Below are 18 crystals that contain bismuth with their elastic constant C33, volume per atom and elastic constant C44, each calculated with SevenNet-0 using SevenNet 0.13.0.

| crystal | structure | C33 (GPa) | volume per atom (Å³) | C44 (GPa) |
|---|---|---|---|---|
| Sc2AlBiO6 | P-6m2 | 233.3 | 13.22 | 50.1 |
| VAlBi | P3_112 | 123.7 | 19.28 | 8.7 |
| Bi2O3 | P-3m1 | 135.6 | 15.69 | 38.8 |
| Sr4BiSb | I4mm | 54.4 | 39.13 | 8.8 |
| SrVBi2 | I4/mmm | 60.4 | 29.93 | 12.6 |
| Ti2RuBiO6 | R3 | 170.3 | 11.67 | 36.1 |
| Au3Bi2 | P-3m1 | 80.6 | 24.98 | 5.6 |
| CuBiTe2 | R-3m | 94.7 | 27.10 | 19.4 |
| CuBiO3 | R-3c | 85.8 | 14.16 | 39.6 |
| Rb2Al2Bi2O7 | P-3m1 | 49.0 | 19.69 | 5.2 |
| Li2Pt4BiAsO8 | P4mm | 81.5 | 13.24 | 30.9 |
| YBiO3 | P-3m1 | 145.3 | 14.81 | 44.8 |
| Ga6BiPO14 | R3m | 150.4 | 12.11 | 41.6 |
| LuPtBi | P4_2/mmc | 146.2 | 25.20 | 17.4 |
| MgHgBi | P4/nmm | 56.6 | 26.58 | 3.6 |
| TlBiF4 | P-42_1m | 53.3 | 22.80 | 4.2 |
| Sc2RuBiO6 | R3 | 154.4 | 12.71 | 45.6 |
| La4BiSb | I4mm | 79.0 | 33.65 | 14.0 |

The elastic constant C44 tends to be higher where the elastic constant C33 is higher. One exception: LuPtBi has a higher elastic constant C33 than CuBiO3 (146.2 GPa against 85.8 GPa), while its elastic constant C44 is lower (17.4 GPa against 39.6 GPa).

Another pair runs against the tendency: Ti2RuBiO6 has the higher elastic constant C33 (170.3 GPa, against 145.3 GPa for YBiO3) but the lower elastic constant C44 (36.1 GPa, against 44.8 GPa). Averaged over the 9 crystals that contain oxygen, the elastic constant C44 is 37.0 GPa. The remaining crystals average 10.5 GPa. Au3Bi2 and Li2Pt4BiAsO8 have nearly the same elastic constant C33 (80.6 GPa and 81.5 GPa) but clearly different elastic constant C44: 5.6 GPa against 30.9 GPa. The elastic constant C44 is highest for Sc2AlBiO6 (50.1 GPa) and lowest for MgHgBi (3.6 GPa).